## Volume per atom, formation energy and density of states near the Fermi level across crystals that contain germanium

This table holds volume per atom, formation energy and density of states near the Fermi level for 20 crystals that contain germanium. The values come from revTPSS calculations in VASP.

| crystal | volume per atom (Å³) | formation energy (eV/atom) | DOS within 0.2 eV of the Fermi level (states/eV per atom) |
|---|---|---|---|
| Ni2Ge (P6_3/mmc) | 11.2 | -0.3803 | 0.580 |
| Fe2CoGe (F-43m) | 11.2 | -0.2571 | 0.444 |
| Ni4Si3Ge (R3) | 11.5 | -0.4539 | 0.339 |
| Ti2VSi4Ge2 (C222) | 13.7 | -0.6157 | 0.340 |
| Ti2MoSi4Ge2 (C222) | 14.0 | -0.6263 | 0.293 |
| Ni2Pt2SiGe3 (Pm) | 14.3 | -0.5043 | 0.335 |
| Ti2NbSi4Ge2 (C222) | 14.4 | -0.6600 | 0.304 |
| Ti2SiGe (C2/m) | 14.8 | -0.6198 | 0.566 |
| Pt2Ir2SiGe3 (Pm) | 15.4 | -0.5461 | 0.147 |
| CdGeN2 (R-3m) | 16.3 | 0.7679 | 0.173 |
| ZrTiSiGe (Pmmm) | 16.6 | -0.6277 | 0.498 |
| Ge4C (I-4m2) | 18.2 | 0.3967 | 0.093 |
| PtGeTeS (R3m) | 19.8 | -0.0316 | 0.515 |
| Cd2Ge (antifluorite) | 22.1 | 0.1285 | 0.232 |
| GePb2C (Pmn2_1) | 25.0 | 0.9649 | 0.158 |
| Ge5Sn (I-4m2) | 25.1 | 0.0295 | 0.042 |
| Si4GeSn3 (Cmm2) | 25.5 | 0.1409 | 0.040 |
| Si4GeSn3 (P2) | 25.6 | 0.1411 | 0.036 |
| Ge5Pb (I-4m2) | 26.0 | 0.1596 | 0.099 |
| GeSn3Pb4 (P2) | 36.8 | 0.2662 | 0.190 |

Where the density of states near the Fermi level is higher, the volume per atom is mostly smaller. Compare PtGeTeS and Ti2MoSi4Ge2: the density of states near the Fermi level is 0.515 states/eV per atom against 0.293 states/eV per atom, the volume per atom 19.8 Å³ against 14.0 Å³, so PtGeTeS combines a higher density of states near the Fermi level with a volume per atom that is larger. The 3 crystals that contain lead have a mean volume per atom of 29.3 Å³, the others one of 17.0 Å³.

The calculations say nothing about whether all of these crystals can be made. Some have been described only on paper.